Calculated elastic constant C33, elastic constant C13, elastic constant C12 and Fermi velocity of crystals of space group P6/mmm

Here I report calculated elastic constant C33, elastic constant C13, elastic constant C12 and Fermi velocity for 6 crystals of space group P6/mmm. All values come from PW91 calculations carried out in SIESTA.

| crystal | C33 (GPa) | C13 (GPa) | C12 (GPa) | mean Fermi velocity (×10⁵ m/s) |
|---|---|---|---|---|
| Nb | 356 | 91.9 | 137.2 | 4.47 |
| Ta | 452 | 89.1 | 178.4 | 4.69 |
| Zr | 203 | 49.9 | 76.3 | 3.18 |
| SrGa2 | 61 | 16.9 | 21.4 | 5.25 |
| LaGa2 | 102 | 34.2 | 40.9 | 4.71 |
| YGa2 | 97 | 37.8 | 55.4 | 6.37 |

I find the highest Fermi velocity for YGa2 and the lowest for Zr, at 6.37 ×10⁵ m/s and 3.18 ×10⁵ m/s respectively. A higher Fermi velocity mostly goes along with a lower elastic constant C33 in this set. An exception: Ta has a higher Fermi velocity than Zr (4.69 ×10⁵ m/s against 3.18 ×10⁵ m/s), yet its elastic constant C33 of 452 GPa is higher than the 203 GPa of Zr. The mean Fermi velocity is 5.44 ×10⁵ m/s for the 3 crystals that contain gallium and 4.11 ×10⁵ m/s for those that do not.